Comparison of formation energy and band gap across crystals that contain oxygen

For 16 crystals that contain oxygen, we calculated the formation energy and band gap with PW91 in SIESTA 5.4.2, and the results are collected below.

| crystal | structure | formation energy (eV/atom) | band gap (eV) |
|---|---|---|---|
| NaNbO2 | R-3m | -2.16 | 0.0 |
| LiNbO3 | R3c | -2.68 | 3.3 |
| Lu2O3 | Ia-3 | -3.66 | 3.6 |
| CO2 | P6_222 | -0.60 | 5.9 |
| Li2MnCoO4 | I-4m2 | -1.73 | 0.0 |
| Hf3GeO8 | Pmmm | -3.02 | 1.2 |
| Ti3GeO8 | Pmmm | -2.76 | 1.2 |
| ZrTiSi2O8 | P-4m2 | -2.92 | 4.0 |
| ZnHgSe2O8 | Pm | -0.64 | 1.2 |
| HfNbO4 | Pmmn | -2.98 | 0.0 |
| NaNbO2 | P3m1 | -1.79 | 0.0 |
| Sr2Cu3I2O4 | I4/mmm | -1.50 | 0.0 |
| TiIrW2O8 | Cmm2 | -2.10 | 0.0 |
| Ti2N2O | Cmc2_1 | -2.05 | 2.1 |
| Ag2ReTcO8 | I-4 | -1.35 | 1.7 |
| Ba2TiSiO6 | Fm-3m | -3.01 | 2.2 |

Across these crystals, the band gap and the formation energy do not appear to be related in any obvious way. The formation energy ranges from -3.66 eV/atom for Lu2O3 up to -0.60 eV/atom for CO2.